Computed formation energy and volume per atom, crystals that contain selenium

The table lists formation energy and volume per atom for 6 crystals that contain selenium, calculated with HSE06 in the unnamed plane-wave code.

| crystal | formation energy (eV/atom) | volume per atom (Å³) |
|---|---|---|
| GeSe (CsCl type) | 0.264 | 20.24 |
| Ga3CuP2Se2 (P-4m2) | -0.569 | 21.25 |
| InCuSe2 (P-4m2) | -0.594 | 24.83 |
| Ga2CuAgSe4 (I-4) | -0.599 | 23.62 |
| AlCd2AuSe4 (I-42m) | -0.684 | 26.57 |
| AlCd2AgSe4 (I-42m) | -0.769 | 26.87 |

The formation energy spans -0.769 eV/atom (AlCd2AgSe4) to 0.264 eV/atom (GeSe). Crystals with a larger volume per atom mostly have a lower formation energy. The comparison between InCuSe2 and Ga2CuAgSe4 breaks the pattern. The volume per atom is 24.83 Å³ for InCuSe2 and 23.62 Å³ for Ga2CuAgSe4, but the formation energy of InCuSe2, -0.594 eV/atom, is higher than the -0.599 eV/atom found for Ga2CuAgSe4.